Density of states near the Fermi level, surface energy and work function for a set of films with (11-20) faces that contain silicon

I ran r2SCAN calculations in VASP for 8 films with (11-20) faces that contain silicon, and the table below gives the density of states near the Fermi level, surface energy and work function that came out of them.

```
crystal	crystal structure	film	DOS within 0.2 eV of the Fermi level (states/eV per atom)	surface energy (J/m²)	work function (eV)
Si4C(11-20)	R3m	5.2 Å	0.2	1.1	4.92
NbSiC2(11-20)	R3m	4.8 Å	0.2	1.9	4.22
MoSiC2(11-20)	R3m	4.6 Å	0.4	1.9	4.73
SrAlSi(11-20)	P-6m2	8.5 Å	0.4	1.0	3.74
ScAuSi(11-20)	P-6m2	6.3 Å	0.5	1.6	4.44
SrPt2Si(11-20)	P6_222	7.2 Å	0.5	1.4	3.73
Co2NiSi6(11-20)	P-3m1	7.5 Å	0.5	1.8	5.09
Ti2CoNi2Si4(11-20)	P3m1	3.8 Å	0.7	2.1	4.31
```

In this set of crystals, knowing the work function tells you little about the surface energy. Co2NiSi6(11-20) comes out with the largest work function in the table (5.09 eV), and SrPt2Si(11-20) with the smallest work function (3.73 eV).